### Calculated lattice parameter c, lattice parameter b and transverse speed of sound of crystals of space group P2_1

Using the unnamed code with PBEsol, the lattice parameter c, lattice parameter b and transverse speed of sound were calculated for each of 8 crystals of space group P2_1, and the table records the results.

```
crystal,c (Å),b (Å),transverse speed of sound (km/s)
GeSn,7.458,6.352,2.10
ZnH4SeN2,7.214,6.386,2.02
ZnH4SN2,7.074,6.125,2.52
SiSn,6.329,6.937,2.26
Ru2TeSe3,6.044,6.042,3.32
ScTaO4,5.196,5.050,3.65
ScNbO4,5.194,5.045,4.23
Ru2SiGe,4.769,4.762,3.27
```

The highest transverse speed of sound in the table belonged to ScNbO4, at 4.23 km/s, while ZnH4SeN2 had the lowest transverse speed of sound, at 2.02 km/s. On the whole, the lattice parameter c was smaller where the transverse speed of sound was higher. This did not hold for ScTaO4 and Ru2SiGe. Although the transverse speed of sound was higher for ScTaO4 (3.65 km/s) than for Ru2SiGe (3.27 km/s), the lattice parameter c of ScTaO4 (5.196 Å) was larger than that of Ru2SiGe (4.769 Å).